Unnamed-code calculations at the r2SCAN+D3(BJ)-ATM level gave the electron affinity and ionisation energy of the 7 films that contain lithium listed here.

```
crystal           crystal structure    film  electron affinity (eV)  ionisation energy (eV)
LiTaO3(11-20)                   R3c   7.8 Å                    3.75                    7.34
Li2TiF6(001)               P4_2/mnm   9.1 Å                    3.67                    8.85
Li2TaNbO6(11-20)                R-3  10.3 Å                    3.65                    7.34
Na2LiRh3O6(010)                C2/m  14.1 Å                    3.44                    3.62
Li2MgZrO4(100)                I-4m2  10.5 Å                    1.84                    5.43
Li2O(311)              antifluorite   5.5 Å                    1.18                    3.81
Na5LiC6(010)                   Imm2  12.1 Å                    1.17                    4.89
```

- Crystals with a higher ionisation energy mostly have a larger electron affinity.
- Na5LiC6(010) runs against this: its ionisation energy is higher than that of Na2LiRh3O6(010) (4.89 eV against 3.62 eV), but its electron affinity is smaller (1.17 eV against 3.44 eV).
- Li2TiF6(001) has the highest ionisation energy in the table (8.85 eV), and Na2LiRh3O6(010) has the lowest (3.62 eV).